Using SevenNet-l3i5+D3(BJ) in SevenNet 0.13.0, we calculated the formation energy, density and volume per atom of 14 crystals that contain zinc, and the results are listed below. The mean atomic mass is not a calculated result. It follows directly from the formula.

```json
[
  {"crystal": "ZnSnO3 (C2/m)", "formation energy (eV/atom)": -1.596, "density (g/cm³)": 6.173, "mean atomic mass (u)": 46.42, "volume per atom (Å³)": 12.49},
  {"crystal": "ZnSnO2 (Cm)", "formation energy (eV/atom)": -1.261, "density (g/cm³)": 5.452, "mean atomic mass (u)": 54.02, "volume per atom (Å³)": 16.45},
  {"crystal": "ZnSn2O3 (Cmm2)", "formation energy (eV/atom)": -1.233, "density (g/cm³)": 5.640, "mean atomic mass (u)": 58.47, "volume per atom (Å³)": 17.21},
  {"crystal": "MgZn7O8 (R3m)", "formation energy (eV/atom)": -1.601, "density (g/cm³)": 5.229, "mean atomic mass (u)": 38.12, "volume per atom (Å³)": 12.11},
  {"crystal": "Mg3ZnO4 (Pm-3m)", "formation energy (eV/atom)": -2.473, "density (g/cm³)": 4.422, "mean atomic mass (u)": 25.29, "volume per atom (Å³)": 9.49},
  {"crystal": "Zn2AlGa3O8 (R-3m)", "formation energy (eV/atom)": -2.051, "density (g/cm³)": 5.678, "mean atomic mass (u)": 35.35, "volume per atom (Å³)": 10.34},
  {"crystal": "MgZn2O3 (Cm)", "formation energy (eV/atom)": -1.872, "density (g/cm³)": 4.658, "mean atomic mass (u)": 33.84, "volume per atom (Å³)": 12.07},
  {"crystal": "Zn2GeSnO6 (R3)", "formation energy (eV/atom)": -1.581, "density (g/cm³)": 6.519, "mean atomic mass (u)": 41.81, "volume per atom (Å³)": 10.65},
  {"crystal": "Cs2ZnCdO3 (Pc)", "formation energy (eV/atom)": -1.198, "density (g/cm³)": 6.085, "mean atomic mass (u)": 70.23, "volume per atom (Å³)": 19.17},
  {"crystal": "Mg3ZnF8 (Immm)", "formation energy (eV/atom)": -3.299, "density (g/cm³)": 3.558, "mean atomic mass (u)": 24.19, "volume per atom (Å³)": 11.29},
  {"crystal": "MgZn2Cd3Te6 (P3m1)", "formation energy (eV/atom)": -0.429, "density (g/cm³)": 5.382, "mean atomic mass (u)": 104.82, "volume per atom (Å³)": 32.34},
  {"crystal": "Zn3In2S6 (P3m1)", "formation energy (eV/atom)": -0.722, "density (g/cm³)": 4.334, "mean atomic mass (u)": 56.19, "volume per atom (Å³)": 21.53},
  {"crystal": "HgZnTe2 (R3m)", "formation energy (eV/atom)": -0.236, "density (g/cm³)": 6.865, "mean atomic mass (u)": 130.29, "volume per atom (Å³)": 31.52},
  {"crystal": "Mg3ZnO4 (Cmmm)", "formation energy (eV/atom)": -2.472, "density (g/cm³)": 4.423, "mean atomic mass (u)": 25.29, "volume per atom (Å³)": 9.49}
]
```

At the top end of the formation energy range sits HgZnTe2 with -0.236 eV/atom, and at the bottom end sits Mg3ZnF8 with -3.299 eV/atom. There is a general tendency for the formation energy to be higher in crystals whose mean atomic mass is higher.

Exceptions exist. For ZnSnO3, the mean atomic mass is 46.42 u and the formation energy -1.596 eV/atom, for Zn2GeSnO6 they are 41.81 u and -1.581 eV/atom, so the mean atomic mass of ZnSnO3 is higher while its formation energy is lower. Of the crystals listed, 6 contain magnesium. Their mean formation energy is -2.024 eV/atom, while the others have a mean of -1.235 eV/atom.